**Calculated outward shift of the neighbours, defect formation energy, gap between filled and empty levels and maximum shift of a host atom of point defects in crystals that contain oxygen**

For 8 point defects in crystals that contain oxygen, the table gives the outward shift of the neighbours, defect formation energy, gap between filled and empty levels and maximum shift of a host atom as calculated with r2SCAN in the unnamed code.

| crystal | crystal structure | defect | mean outward shift of neighbours (Å) | defect formation energy (eV) | gap between filled and empty levels (eV) | max. shift of a host atom (Å) |
|---|---|---|---|---|---|---|
| Ga3PO7 | R3m | O vacancy (3-fold site), cell of 32 atoms | 0.03 | 5.04 | 3.4 | 0.69 |
| LuScSi2O7 | C2 | O vacancy (site 1 of 4), cell of 32 atoms | -0.08 | 6.39 | 3.1 | 0.46 |
| Li2ZnSeO | P4/mmm | Se-on-Zn antisite, cell of 40 atoms | 0.05 | 3.42 | 0.3 | 0.37 |
| MnNiO3 | R-3 | Mn vacancy, cell of 39 atoms | 0.17 | 8.54 | 0.0 | 0.30 |
| CaCdSi2O6 | C2/c | Cd-on-Ca antisite, cell of 40 atoms | -0.03 | 4.57 | 3.9 | 0.14 |
| AgReO4 | I4_1/a | Ag vacancy, cell of 47 atoms | 0.07 | 1.87 | 0.0 | 0.13 |
| ScAlO3 | R3c | O vacancy, cell of 69 atoms | -0.01 | 7.07 | 2.2 | 0.05 |
| MgZn2O3 | P6_3mc | Zn-on-Mg antisite, cell of 48 atoms | 0.01 | 2.44 | 1.8 | 0.02 |

Crystals with a larger gap between filled and empty levels tend to have a smaller outward shift of the neighbours. Compared with the O vacancy in ScAlO3, the O vacancy in Ga3PO7 has the larger gap between filled and empty levels (3.4 eV against 2.2 eV), yet its outward shift of the neighbours is larger, at 0.03 Å against -0.01 Å.